**Crystals that contain tin: Fermi velocity and transverse speed of sound**

This table lists the Fermi velocity and transverse speed of sound of 12 crystals that contain tin, calculated with PBEsol in VASP 6.6.1.

| crystal | structure | mean Fermi velocity (×10⁵ m/s) | transverse speed of sound (km/s) |
|---|---|---|---|
| InAuSn | half-Heusler | 10.86 | 1.30 |
| ZrCo2Sn | Heusler | 3.41 | 3.01 |
| SrAlSn | P-6m2 | 6.54 | 2.56 |
| LiCo2Sn | Heusler | 3.14 | 3.00 |
| PdPtSn2 | P-3m1 | 8.98 | 1.88 |
| SnN | rock salt | 8.15 | 2.47 |
| HfPdSn | half-Heusler | 5.66 | 2.43 |
| Ag2Sn | antifluorite | 11.37 | 0.58 |
| PtSn | CsCl type | 7.25 | 0.60 |
| V2Sn | I4/mmm | 3.27 | 3.21 |
| ZnNiSn2 | P-3m1 | 8.91 | 2.23 |
| GeSn | rock salt | 13.37 | 1.73 |

Values of the transverse speed of sound lie between 0.58 km/s, for Ag2Sn, and 3.21 km/s, for V2Sn. In general, a higher transverse speed of sound is accompanied by a lower Fermi velocity, with some exceptions. PdPtSn2 and PtSn run against the tendency: with a transverse speed of sound of 1.88 km/s against 0.60 km/s, PdPtSn2 has the higher transverse speed of sound, whereas its Fermi velocity, 8.98 ×10⁵ m/s against 7.25 ×10⁵ m/s, is higher.